This table holds calculated band gaps for 6 crystals that contain vanadium. The calculations used revTPSS and were run in VASP. For the structures, I used the result of a relaxation with LDA done before these runs. Mean atomic masses are taken from the formulas and are not calculated results.

```
crystal          band gap (eV)  mean atomic mass (u)
ZrVSiGe (Pmm2)             0.0                    61
TaVO5 (Pm)                 0.6                    45
VIrRu2O8 (Cmm2)            0.0                    48
HfVO4 (Pmc2_1)             0.0                    49
VOF (R-3)                  0.2                    29
VOF (P2_1/c)               0.3                    29
```

Crystals with a larger band gap mostly have a lower mean atomic mass. The tendency does not hold for TaVO5 and VOF (R-3). With 0.6 eV against 0.2 eV, TaVO5 has the larger band gap, but its mean atomic mass, 45 u, is higher than that of VOF (R-3), 29 u.